## Crystals of space group Cmmm: maximum zone-centre phonon frequency without LO shift and mean nearest-neighbour distance

I calculated the maximum zone-centre phonon frequency without LO shift and mean nearest-neighbour distance of 11 crystals of space group Cmmm with PBE. The program used was the unnamed code. The results are collected in the table.

```
crystal	max. phonon at Γ, no LO shift (cm⁻¹)	mean nearest-neighbour distance (Å)
TiTa	171	2.843
HfSi	309	2.720
CuBiCl4	267	2.619
W3MoSi8	433	2.609
ZrTi3S8	385	2.392
Ba2SrSn3O9	716	2.241
NaLaZr2O6	749	2.192
TaWO4	684	2.009
WMoO4	698	1.979
ZrSiO4	813	1.866
SiGeO4	846	1.823
```

Of all crystals in the table, TiTa has the largest mean nearest-neighbour distance, at 2.843 Å. SiGeO4 has the smallest mean nearest-neighbour distance, at 1.823 Å. Most crystals with a higher maximum zone-centre phonon frequency without LO shift show a smaller mean nearest-neighbour distance. This does not have to hold for every pair. One exception can be seen when Ba2SrSn3O9 is compared with TaWO4. Ba2SrSn3O9 has the higher maximum zone-centre phonon frequency without LO shift, 716 cm⁻¹ against 684 cm⁻¹. But its mean nearest-neighbour distance is larger, 2.241 Å against 2.009 Å. The tendency also fails for NaLaZr2O6 and WMoO4. NaLaZr2O6 has a maximum zone-centre phonon frequency without LO shift of 749 cm⁻¹, while WMoO4 has 698 cm⁻¹. So NaLaZr2O6 has the higher maximum zone-centre phonon frequency without LO shift. Its mean nearest-neighbour distance is larger, though, with 2.192 Å against 1.979 Å for WMoO4.